This table collects calculated density of states near the Fermi level, distance to the site's neighbours and change in volume per atom for 8 point defects in crystals that contain gold. The method throughout is PBE, and the program is GPAW 26.7.0.

| crystal | crystal structure | defect | DOS within 0.4 eV of the Fermi level (states/eV per atom) | mean distance to neighbours (Å) | change in volume (%) |
|---|---|---|---|---|---|
| LiAuSn | P6_3/mmc | 8.33% Cd | 0.271 | 3.1048 | 0.831 |
| In7Au4Bi | Amm2 | 14.3% Sn | 0.353 | 2.9143 | 0.494 |
| GaAuTe2 | P3m1 | 25% Zn | 0.254 | 2.7398 | -1.913 |
| Be5Au | F-43m | 2.5% Si | 0.174 | 2.2367 | 1.819 |
| ZnAu | CsCl type | In-doped, cell of 32 atoms | 0.241 | 2.8661 | 1.753 |
| CuAu3 | P4/mmm | Pd-doped, +1.5% biaxial strain in the (001) plane, cell of 32 atoms | 0.287 | 2.8463 | -0.575 |
| LuInAu2 | Heusler | Ga-doped, cell of 32 atoms | 0.371 | 2.9260 | -0.747 |
| LuAu | CsCl type | 6.25% Zr | 0.584 | 2.9753 | -0.619 |

Of the crystals listed, LiAuSn with 8.33% Cd has the largest distance to the site's neighbours, at 3.1048 Å, and Be5Au with 2.5% Si has the smallest distance to the site's neighbours, at 2.2367 Å. As a rule, crystals with a larger distance to the site's neighbours also have a higher density of states near the Fermi level, though the tendency is not strict. One exception is LiAuSn with 8.33% Cd. Its distance to the site's neighbours is larger than that of In7Au4Bi with 14.3% Sn (3.1048 Å against 2.9143 Å), yet its density of states near the Fermi level is lower (0.271 states/eV per atom against 0.353 states/eV per atom).